**Table of minimum direct gap, ionisation energy and surface energy for films that contain selenium**

The 18 films that contain selenium below are listed with their minimum direct gap, ionisation energy and surface energy, computed by PBEsol in GPAW 26.7.0.

```
crystal	crystal structure	film	minimum direct gap (eV)	ionisation energy (eV)	surface energy (J/m²)
SnPbTeSe(11-20)	R3m	6.6 Å	0.57	4.43	0.5
Ge4Sn2Te3Se3(010)	Cm	6.3 Å	0.75	4.75	0.4
Zn2TeSe(11-20)	R3m	4.1 Å	2.41	5.58	0.3
Cd2Hg3Te4Se(100)	Imm2	4.6 Å	1.50	5.22	0.2
GaAgTeSe(11-20)	P3m1	3.8 Å	1.72	5.70	-0.1
AlAgSe2(110)	I-42d	10.4 Å	1.71	5.80	0.4
Te8Se(100)	C2	7.4 Å	0.85	4.86	0.2
Cd5TeSe2S2(100)	Imm2	6.4 Å	1.58	5.65	0.4
Zn2CdSeS2(100)	Imm2	3.9 Å	2.31	5.81	0.4
GeSe2(110)	I-42d	8.1 Å	1.49	6.04	0.5
HgSe(10-10)	wurtzite	7.5 Å	0.57	5.30	0.2
CdSe(11-20)	wurtzite	8.6 Å	1.56	5.83	0.3
TlAgSe2(11-20)	R3m	6.5 Å	0.21	5.28	0.3
Cd3Te2Se(010)	Imm2	20.2 Å	0.90	5.30	0.3
Hg2SeS(010)	Cm	10.6 Å	0.73	5.48	0.2
NaLiAl2Se4(110)	C222_1	13.2 Å	2.40	5.50	0.3
InAgSe2(11-20)	P3m1	6.4 Å	0.98	5.34	0.2
MgSe(10-10)	wurtzite	3.7 Å	3.16	6.21	0.4
```

The table shows a broad positive relation between ionisation energy and minimum direct gap: a higher ionisation energy usually accompanies a larger minimum direct gap. An exception is GeSe2(110): its ionisation energy is higher than that of NaLiAl2Se4(110) (6.04 eV against 5.50 eV), yet its minimum direct gap is smaller (1.49 eV against 2.40 eV). Of the crystals listed, MgSe(10-10) has the highest ionisation energy (6.21 eV) and SnPbTeSe(11-20) the lowest (4.43 eV).